# Point defects in crystals that contain gallium: maximum atomic spin moment and gap between filled and empty levels

The table below lists maximum atomic spin moment and gap between filled and empty levels for 8 point defects in crystals that contain gallium, calculated with r2SCAN+rVV10 in the unnamed plane-wave code. Before these calculations, the structures were relaxed with PBEsol, which is not the method used here.

```
crystal    crystal structure                                                                   defect  max. spin moment of an atom (μB)  gap between filled and empty levels (eV)
GaInO3                    Cm                               In vacancy (6-fold site), cell of 29 atoms                             0.600                                     0.672
Al2GaInO6                 Cm                                               Pb-doped, cell of 40 atoms                             0.140                                     0.109
AlGaCu2O4               C2/m  Cu vacancy, +2.4% biaxial strain in the (10-10) plane, cell of 31 atoms                             0.189                                     0.000
AlGaIn2N4               P2_1                                               Fe-doped, cell of 32 atoms                             3.571                                     0.948
TaGaCd2P4               Pmm2                                               Ge-doped, cell of 32 atoms                             0.159                                     0.000
Ga3AlAs4               P-4m2        Fe-doped, +1% biaxial strain in the (001) plane, cell of 32 atoms                             3.425                                     0.154
Ga3In4As7                R3m                               In vacancy (site 2 of 4), cell of 41 atoms                             0.140                                     0.000
GaInP2                 P-4m2                                              P vacancy, cell of 31 atoms                             0.078                                     0.000
```

The data show that a larger maximum atomic spin moment is usually found alongside a larger gap between filled and empty levels. Compared with the Cu vacancy in AlGaCu2O4, Pb-doped Al2GaInO6 has a larger gap between filled and empty levels, 0.109 eV against 0.000 eV. Its maximum atomic spin moment, however, is smaller: 0.140 μB against 0.189 μB.